Maximum zone-centre phonon frequency without LO shift, linear thermal expansion coefficient at 300 K, entropy at 298 K and estimated Vickers hardness of crystals of space group P4_2/mnm

Calculated maximum zone-centre phonon frequency without LO shift, linear thermal expansion coefficient at 300 K, entropy at 298 K and estimated Vickers hardness for 6 crystals of space group P4_2/mnm. Method: r2SCAN. Code: VASP 6.6.1.

| crystal | max. phonon at Γ, no LO shift (cm⁻¹) | linear thermal expansion at 300 K (×10⁻⁶/K) | entropy at 298 K (J/(K·mol of atoms)) | estimated Vickers hardness (GPa) |
|---|---|---|---|---|
| Ge | 294.9 | 6 | 32.0 | 5.76 |
| InP | 347.7 | 4 | 32.3 | 3.58 |
| AlAs | 379.2 | 4 | 27.2 | 3.50 |
| GaP | 400.4 | 5 | 26.2 | 6.38 |
| GaN | 749.8 | 3 | 16.4 | 13.44 |
| AlN | 835.0 | 3 | 10.0 | 16.33 |

Crystals with a higher maximum zone-centre phonon frequency without LO shift mostly have a lower entropy at 298 K. Not without exceptions. InP is an exception with respect to Ge. Its maximum zone-centre phonon frequency without LO shift is higher (347.7 cm⁻¹ against 294.9 cm⁻¹), but its entropy at 298 K is higher (32.3 J/(K·mol of atoms) against 32.0 J/(K·mol of atoms)). AlN has the highest maximum zone-centre phonon frequency without LO shift in the table, 835.0 cm⁻¹. Ge has the lowest, 294.9 cm⁻¹.